# Minimum optical phonon frequency, Young's modulus and maximum zone-centre phonon frequency without LO shift for crystals of space group Amm2

I calculated the minimum optical phonon frequency, Young's modulus and maximum zone-centre phonon frequency without LO shift for 14 crystals of space group Amm2 with PET-OMAD-S, using UPET, and list the results below.

| crystal | min. optical phonon at Γ (cm⁻¹) | Young's modulus (GPa) | max. phonon at Γ, no LO shift (cm⁻¹) |
|---|---|---|---|
| Ag7Au2Sn3 | 24.41 | 25.69 | 162.4 |
| SrHfPt2 | 62.80 | 76.44 | 177.4 |
| Cd7HgTe2Se6 | 23.07 | 38.70 | 187.3 |
| GaIn3Sb3As | 27.76 | 54.43 | 197.9 |
| Sr2Zn5Pt5 | 54.94 | 109.67 | 248.3 |
| TiNbGe4 | 90.33 | 163.64 | 265.1 |
| Zn3Pt3SiSn | 29.37 | 41.22 | 301.6 |
| ScHfGa2Mo2 | 69.79 | 158.12 | 317.6 |
| Al4Sb3As | 50.57 | 75.95 | 348.6 |
| HfVSi4 | 140.85 | 210.94 | 454.6 |
| Si7Ge | 80.74 | 123.49 | 497.1 |
| TaW3N4 | 117.98 | 376.50 | 551.7 |
| Be7HgTe2Se6 | 29.56 | 97.79 | 562.7 |
| TaVWN3 | 129.94 | 482.07 | 607.0 |

I see a general tendency for minimum optical phonon frequency and Young's modulus to increase together. The tendency does not hold for Ag7Au2Sn3 and Cd7HgTe2Se6. Although Ag7Au2Sn3 has the higher minimum optical phonon frequency, 24.41 cm⁻¹ compared with 23.07 cm⁻¹, its Young's modulus of 25.69 GPa is lower than the 38.70 GPa of Cd7HgTe2Se6.